### Poisson's ratio, elastic constant C12 and lattice parameter a of crystals with the cubic perovskite structure, calculated values

Using SevenNet with SevenNet-l3i5, the Poisson's ratio, elastic constant C12 and lattice parameter a were calculated for 14 crystals with the cubic perovskite structure, and the results are collected below.

| crystal | Poisson's ratio | C12 (GPa) | a (Å) |
|---|---|---|---|
| LiPbBr3 | 0.33 | 4 | 5.94 |
| KHgCl3 | 0.35 | 19 | 5.34 |
| SrRuSe3 | 0.46 | 59 | 5.04 |
| LaAlSe3 | 0.29 | 43 | 4.93 |
| HfPbO3 | 0.29 | 91 | 4.16 |
| SrHfO3 | 0.25 | 77 | 4.14 |
| NbPbO3 | 0.33 | 97 | 4.12 |
| ScInO3 | 0.38 | 79 | 4.07 |
| GeSnO3 | 0.33 | 112 | 4.03 |
| CaTaO3 | 0.38 | 99 | 4.02 |
| NaMgF3 | 0.24 | 33 | 3.95 |
| TiGeO3 | 0.32 | 123 | 3.88 |
| YAlO3 | 0.24 | 131 | 3.72 |
| GaCoO3 | 0.42 | 183 | 3.69 |

In terms of elastic constant C12, GaCoO3 (183 GPa) and LiPbBr3 (4 GPa) mark the two ends of the range. The table shows elastic constant C12 and lattice parameter a moving in opposite directions: where the elastic constant C12 is higher, the lattice parameter a is mostly smaller. The tendency does not hold for HfPbO3 and NaMgF3. Although HfPbO3 has a higher elastic constant C12 (91 GPa, against 33 GPa for NaMgF3), its lattice parameter a of 4.16 Å is larger than the 3.95 Å of NaMgF3. Of the crystals listed, 9 contain oxygen. Their mean elastic constant C12 is 110 GPa, while that of the others is 32 GPa.